Below are 19 crystals that contain arsenic with their density of states near the Fermi level, mean nearest-neighbour distance and density. The values were calculated with rev-vdW-DF2, using VASP. For completeness: the mean atomic mass is derived from the formula alone.

| crystal | DOS within 0.2 eV of the Fermi level (states/eV per atom) | mean atomic mass (u) | mean nearest-neighbour distance (Å) | density (g/cm³) |
|---|---|---|---|---|
| B2AsN (C2/m) | 0.12 | 27.64 | 1.634 | 4.20 |
| SiAs2C (Pmn2_1) | 0.09 | 47.48 | 1.990 | 4.54 |
| Al2Ga3As2N3 (R3m) | 0.19 | 45.50 | 2.030 | 4.78 |
| AlB4As5 (R3m) | 0.06 | 44.48 | 2.112 | 4.75 |
| CoAsS3 (C2/m) | 0.06 | 46.01 | 2.283 | 4.19 |
| NiAsS3 (C2/m) | 0.54 | 45.96 | 2.294 | 4.18 |
| GaBBiAs (R3m) | 0.38 | 91.11 | 2.309 | 7.12 |
| Mn2As3P2Cl3 (P31m) | 0.17 | 50.29 | 2.420 | 3.96 |
| MgReAs2 (R3m) | 0.88 | 90.09 | 2.441 | 6.33 |
| ZrPbAsN (P3m1) | 0.42 | 96.84 | 2.444 | 7.19 |
| Ga4As (P-43m) | 0.38 | 70.76 | 2.515 | 5.32 |
| Cr2AsIBr2 (Pmm2) | 0.33 | 77.60 | 2.534 | 5.14 |
| CoAuAs4 (C2/m) | 0.52 | 92.60 | 2.547 | 8.44 |
| MoAsBr (P-6m2) | 0.95 | 83.59 | 2.623 | 6.98 |
| MnAsTe3 (C2/m) | 0.55 | 102.53 | 2.628 | 6.25 |
| WAsI (P-6m2) | 0.86 | 128.55 | 2.689 | 9.96 |
| NaSn2As2 (R-3m) | 0.34 | 82.05 | 2.788 | 5.21 |
| TaGe2AsTe5 (P3m1) | 0.61 | 115.46 | 2.815 | 7.07 |
| NbGe2AsTe5 (P3m1) | 0.51 | 105.68 | 2.821 | 6.54 |

As a tendency, a higher mean atomic mass goes with a higher density of states near the Fermi level. Compare NaSn2As2 with NiAsS3: mean atomic mass 82.05 u against 45.96 u, density of states near the Fermi level 0.34 states/eV per atom against 0.54 states/eV per atom. The mean atomic mass of NaSn2As2 is higher, and still its density of states near the Fermi level is lower. MoAsBr and NaSn2As2 show that a similar mean atomic mass need not mean a similar density of states near the Fermi level: 83.59 u and 82.05 u, but 0.95 states/eV per atom and 0.34 states/eV per atom.

Whether each of these crystals can actually be made is not something these calculations show. Some are known only on paper.